# Calculated density, lattice parameter c and band gap of crystals of space group Cmmm that contain magnesium

The following table gives the calculated density, lattice parameter c and band gap for each of 6 crystals of space group Cmmm that contain magnesium. All values were obtained with LDA in GPAW.

| crystal | density (g/cm³) | c (Å) | band gap (eV) |
|---|---|---|---|
| Mg6ZnCdO8 | 4.893 | 2.992 | 1.961 |
| MgZnF4 | 4.285 | 3.048 | 4.848 |
| MgZnO2 | 4.264 | 3.234 | 2.066 |
| Mg6ZnCdS8 | 3.549 | 3.624 | 0.820 |
| Mg6ZnCdSe8 | 5.051 | 3.805 | 0.182 |
| Li5Mg3 | 1.176 | 4.748 | 0.000 |

A larger band gap is generally accompanied by a smaller lattice parameter c in this table. The tendency does not hold in every case. Compare MgZnF4 and Mg6ZnCdO8: the former has the larger band gap (4.848 eV against 1.961 eV), but its lattice parameter c is larger (3.048 Å against 2.992 Å). The series Mg6ZnCdO8 1.961 eV, Mg6ZnCdS8 0.820 eV, Mg6ZnCdSe8 0.182 eV differs only in one element, taken from successive rows of the same group. Along it, the band gap decreases throughout.